Values of volume per atom and minimum direct gap for crystals that contain phosphorus

Here you'll find 13 crystals that contain phosphorus. For each, the volume per atom and minimum direct gap were calculated with WC in Quantum ESPRESSO.

```
crystal   structure  volume per atom (Å³)  minimum direct gap (eV)
Ga3P2N        I-4m2                  16.9                     0.18
Ga3SbP2       I-4m2                  22.7                     0.41
AlBPN          P3m1                  11.5                     1.24
InP        wurtzite                  25.5                     0.56
Al2PN        Pmc2_1                  14.8                     0.62
B2PN          P-4m2                   8.6                     0.33
LuAlP2         P3m1                  24.4                     1.72
CaBe2P2       P-3m1                  15.7                     1.38
Al2InP3        P3m1                  22.2                     1.79
GaAlP2        P-4m2                  20.3                     1.53
AlGaAsP        Pmm2                  21.5                     1.30
CaMg2AsP       P3m1                  22.1                     1.93
NaP3           R-3m                  30.8                     0.75
```

Among these, NaP3 has the largest volume per atom (30.8 Å³) and B2PN has the smallest volume per atom (8.6 Å³). The minimum direct gap doesn't follow the volume per atom in any obvious pattern across this table. For the 4 crystals that contain nitrogen, the mean volume per atom comes to 12.9 Å³. The remaining crystals average 22.8 Å³.